Tin-doped crystals that contain sulfur and their calculated distance to the site's neighbours, change in volume per atom, gap between filled and empty levels and substitution energy

Below are the distance to the site's neighbours, change in volume per atom, gap between filled and empty levels and substitution energy of 6 tin-doped crystals that contain sulfur. All values were calculated at the rev-vdW-DF2 level with VASP.

```
crystal,crystal structure,defect,mean distance to neighbours (Å),change in volume (%),gap between filled and empty levels (eV),substitution energy (eV)
GeSb2Te2S2,R3m,"Sn-doped, cell of 28 atoms",3.01,1.49,0.0,-0.33
WS2,P6_3/mmc,"Sn-doped, cell of 24 atoms",2.98,3.97,0.0,3.38
Ge2SeS,Pmn2_1,"Sn-doped, cell of 32 atoms",2.68,1.17,0.9,-0.42
MnPS3,C2/m,"Sn-doped, cell of 30 atoms",2.85,4.31,0.7,0.78
GeSb2S4,R3m,"Sn-doped, cell of 28 atoms",2.84,-0.63,0.0,-0.44
WMoTe2SeS,Cm,"Sn-doped, cell of 24 atoms",2.82,2.31,0.1,3.49
```

Crystals with a larger gap between filled and empty levels tend to have a smaller distance to the site's neighbours, although the trend is not strict. One departure from the trend: Sn-doped MnPS3 has a larger gap between filled and empty levels than Sn-doped GeSb2S4 (0.7 eV versus 0.0 eV), while its distance to the site's neighbours is larger (2.85 Å versus 2.84 Å).

The defects are neutral, and their energies refer to atoms exchanged with the pure elements.